# Calculated mean nearest-neighbour distance and minimum optical phonon frequency of crystals that contain indium

Here are the mean nearest-neighbour distance and minimum optical phonon frequency of 7 crystals that contain indium, as obtained from PET-OMAD-S+D3(BJ) calculations with UPET 0.3.1. The mean atomic mass is not a calculated result. It follows directly from the chemical formula.

| crystal | structure | mean atomic mass (u) | mean nearest-neighbour distance (Å) | min. optical phonon at Γ (cm⁻¹) |
|---|---|---|---|---|
| InB7N8 | Amm2 | 18.9 | 1.476 | −214 |
| InB5N6 | P-62m | 21.1 | 1.514 | −178 |
| ScGa2In3P6 | Cm | 59.6 | 2.412 | 35 |
| InSb3S6 | R3m | 67.2 | 2.642 | 29 |
| GaIn2AsP2 | Imm2 | 72.7 | 2.413 | 63 |
| In2AsP | R3m | 83.9 | 2.544 | 44 |
| GaInSb2 | R3m | 107.0 | 2.662 | 32 |

The extremes of the minimum optical phonon frequency are GaIn2AsP2 at 63 cm⁻¹ and InB7N8 at −214 cm⁻¹. There is a tendency for the mean atomic mass to be higher where the minimum optical phonon frequency is higher.

GaIn2AsP2 has a higher minimum optical phonon frequency than GaInSb2 (63 cm⁻¹ vs. 32 cm⁻¹), yet the mean atomic mass of GaIn2AsP2 is lower: 72.7 u vs. 107.0 u. For the 3 crystals that contain phosphorus, the mean minimum optical phonon frequency comes to 47 cm⁻¹, compared with −83 cm⁻¹ for all other entries. Read the negative values in the phonon table as imaginary frequencies. An imaginary frequency tells you the structure is not stable in this form.